**Calculated elastic constant C13, minimum optical phonon frequency and elastic constant C33 for a set of crystals of space group P4/mmm that contain palladium**

The following table presents the elastic constant C13, minimum optical phonon frequency and elastic constant C33 of 19 crystals of space group P4/mmm that contain palladium, as calculated with MACE-MPA-0 using MACE.

| crystal | C13 (GPa) | min. optical phonon at Γ (cm⁻¹) | C33 (GPa) |
|---|---|---|---|
| LiPd4Bi2P | 20.72 | −95 | 69.38 |
| MgTiPd2 | 83.74 | 84 | 107.33 |
| NiPdSn4 | 51.04 | 60 | 126.72 |
| CoPdSn4 | 53.67 | 62 | 132.25 |
| AuPd2Sn | 105.73 | 49 | 151.90 |
| V3Zn8Pd | 100.67 | 81 | 161.85 |
| Fe9Pd2Pt | 138.58 | 70 | 163.91 |
| CdPdO2 | 74.88 | −167 | 175.97 |
| FeAuPd6 | 133.38 | 87 | 197.47 |
| Fe9NiPd2 | 167.72 | 108 | 198.12 |
| Fe2Co2NiPd | 150.24 | 107 | 202.13 |
| FeNiPd2 | 140.96 | 124 | 208.91 |
| FePd6Pt | 148.36 | 95 | 229.56 |
| Fe6CoPd5 | 144.08 | 81 | 231.59 |
| FePd | 135.35 | 158 | 236.32 |
| V6PdPt | 182.40 | 104 | 237.47 |
| Fe3Pd4Pt | 149.75 | 81 | 248.32 |
| FeCoNi5Pd | 160.27 | 134 | 298.34 |
| FePdIr6 | 231.20 | 93 | 494.14 |

- In general, the elastic constant C33 tends to be higher where the elastic constant C13 is higher.
- Fe9NiPd2 and FePd do not follow the tendency. The elastic constant C13 is 167.72 GPa for Fe9NiPd2 and 135.35 GPa for FePd, so higher for Fe9NiPd2, while the elastic constant C33 of Fe9NiPd2 (198.12 GPa) is lower than that of FePd (236.32 GPa).
- Taken as a group, the 11 crystals that contain iron reach a mean elastic constant C13 of 154.54 GPa. The mean for the rest of the table is 84.11 GPa.

The phonon frequencies are tabulated with imaginary values shown as negative. An imaginary frequency signifies that this form of the structure is not stable. It should be recognized that such calculations cannot determine whether every crystal listed can actually be prepared. Several are known only from theory.